Formation energy and density of states near the Fermi level across a set of crystals of space group I4_1/amd

The table lists formation energy and density of states near the Fermi level for 10 crystals of space group I4_1/amd. All values were calculated with PBEsol in VASP.

| crystal | formation energy (eV/atom) | DOS within 0.2 eV of the Fermi level (states/eV per atom) |
|---|---|---|
| InAgSe2 | −0.319 | 0.26 |
| Ta2N | −0.976 | 0.39 |
| AuO2 | 0.190 | 0.39 |
| TiNbN2 | −1.593 | 0.45 |
| BaGe2 | −0.544 | 0.37 |
| Al2Ni | −0.394 | 0.41 |
| Ti2N | −1.469 | 0.42 |
| VO2 | −2.423 | 0.63 |
| V2N | −1.016 | 0.88 |
| NbMoN2 | −0.744 | 0.59 |

Of all crystals in the table, AuO2 has the highest formation energy, with 0.190 eV/atom. VO2 has the lowest, with −2.423 eV/atom. The data show an inverse tendency. A higher density of states near the Fermi level generally comes with a lower formation energy. Compare V2N with TiNbN2. The density of states near the Fermi level is 0.88 states/eV per atom for V2N and 0.45 states/eV per atom for TiNbN2, so it is higher for V2N. The formation energy is −1.016 eV/atom for V2N and −1.593 eV/atom for TiNbN2, which is higher for V2N. A further exception concerns NbMoN2 and Ti2N. Of the two, NbMoN2 has the higher density of states near the Fermi level: 0.59 states/eV per atom compared with 0.42 states/eV per atom. Yet the formation energy of NbMoN2 is higher than that of Ti2N: −0.744 eV/atom compared with −1.469 eV/atom.